The shear modulus, minimum optical phonon frequency and volume per atom given here for 16 crystals of space group Pm that contain nitrogen came from PET-OMat-S calculations run in UPET.

```
crystal,shear modulus (GPa),min. optical phonon at Γ (cm⁻¹),volume per atom (Å³)
CrMo3CN3,180.68,190.5,9.75
CrWMo6N8,192.16,88.6,9.87
HfTi5C3N3,171.86,149.4,10.30
Si5SnN8,88.00,107.0,11.54
ZrZnAl2N4,73.40,128.0,12.26
Y3Sc4AlN8,114.32,105.4,12.50
AlGa3In2N6,84.33,91.5,12.96
Al3BP2N2,75.87,150.1,13.28
YScAl2N4,50.77,127.5,13.50
Si3Sn3N8,56.86,78.9,13.58
YMgGaSnN4,49.01,100.3,14.63
YAlIn2N4,51.22,88.9,15.15
ZrHf2N4,42.41,65.1,16.13
Al4In4P3N5,52.52,56.8,16.65
AlGaSbN,30.74,53.9,18.66
Ga4SbAs2N,36.78,56.1,21.57
```

In most pairs of crystals, the one with the larger volume per atom had the lower shear modulus. An example that did not follow was Al4In4P3N5 against YMgGaSnN4. The volume per atom was 16.65 Å³ for Al4In4P3N5 and 14.63 Å³ for YMgGaSnN4, yet the shear modulus of Al4In4P3N5 (52.52 GPa) was higher than that of YMgGaSnN4 (49.01 GPa). At the two ends of the range of volume per atom stood Ga4SbAs2N with 21.57 Å³ and CrMo3CN3 with 9.75 Å³.